What follows is a table of 7 crystals that contain ruthenium together with their density and band gap, each value calculated with optB88-vdW in SIESTA.

```
crystal        structure  density (g/cm³)  band gap (eV)
Al4CuRu             I422              4.8          0.000
BaSrLaRuO6            R3              6.0          0.257
NbRuP       half-Heusler              7.4          0.270
TiAl2Ru3           P-3m1              8.0          0.000
NbRuAs      half-Heusler              8.3          0.376
NbRuSb      half-Heusler              8.7          0.366
NbRuBi      half-Heusler             10.5          0.419
```

As a broad tendency, the crystals with a larger band gap are also the ones with a higher density, though not in every case. Not every pair fits the tendency. The band gap of BaSrLaRuO6 (0.257 eV) is larger than that of TiAl2Ru3 (0.000 eV), but the density of BaSrLaRuO6, 6.0 g/cm³, is lower than the 8.0 g/cm³ found for TiAl2Ru3. The series NbRuP 0.270 eV, NbRuAs 0.376 eV, NbRuSb 0.366 eV, NbRuBi 0.419 eV differs in a single element that descends one group, but along it the band gap does not move consistently in either direction.